# Results for crystals of space group C2: transverse speed of sound, volume per atom and shear modulus

For 14 crystals of space group C2, we calculated the transverse speed of sound, volume per atom and shear modulus with MACE-MPA-0, using MACE 0.3.16. The results are collected in the table below.

<table>
<tr><th>crystal</th><th>transverse speed of sound (km/s)</th><th>volume per atom (Å³)</th><th>shear modulus (GPa)</th></tr>
<tr><td>Ti2Cr6CN3</td><td>3.4</td><td>10.220</td><td>73.3</td></tr>
<tr><td>TaNbN2</td><td>3.9</td><td>10.913</td><td>174.3</td></tr>
<tr><td>FeCuP2O7</td><td>2.8</td><td>11.490</td><td>29.9</td></tr>
<tr><td>Ti5NbC2N2</td><td>4.4</td><td>11.761</td><td>107.1</td></tr>
<tr><td>LuYTa2O8</td><td>2.9</td><td>12.325</td><td>71.1</td></tr>
<tr><td>CoPd5C2</td><td>1.8</td><td>12.938</td><td>33.7</td></tr>
<tr><td>ZrWBi2O8</td><td>2.3</td><td>13.965</td><td>43.8</td></tr>
<tr><td>TiTa2Si4Ge2</td><td>4.0</td><td>14.848</td><td>131.9</td></tr>
<tr><td>ZrTiSi3Ge</td><td>4.1</td><td>15.705</td><td>86.7</td></tr>
<tr><td>Sc2B2S5O</td><td>3.2</td><td>17.197</td><td>27.6</td></tr>
<tr><td>Ga3InB2P6</td><td>3.2</td><td>18.069</td><td>41.6</td></tr>
<tr><td>MgCu2GeSe2S2</td><td>2.2</td><td>21.505</td><td>21.6</td></tr>
<tr><td>Mg2Ge2Sb3P</td><td>1.8</td><td>29.034</td><td>13.1</td></tr>
<tr><td>Al2In6Sb5As3</td><td>1.9</td><td>31.938</td><td>19.4</td></tr>
</table>

Crystals with a larger volume per atom mostly show a lower shear modulus, although not every pair need follow this. One exception is given by ZrTiSi3Ge and FeCuP2O7: the volume per atom is larger for ZrTiSi3Ge (15.705 Å³) than for FeCuP2O7 (11.490 Å³), while the shear modulus is higher for ZrTiSi3Ge (86.7 GPa) than for FeCuP2O7 (29.9 GPa). Another case runs against the tendency as well. Although the volume per atom of TiTa2Si4Ge2 (14.848 Å³) is larger than that of Ti2Cr6CN3 (10.220 Å³), the shear modulus of TiTa2Si4Ge2 is higher than that of Ti2Cr6CN3, with 131.9 GPa against 73.3 GPa.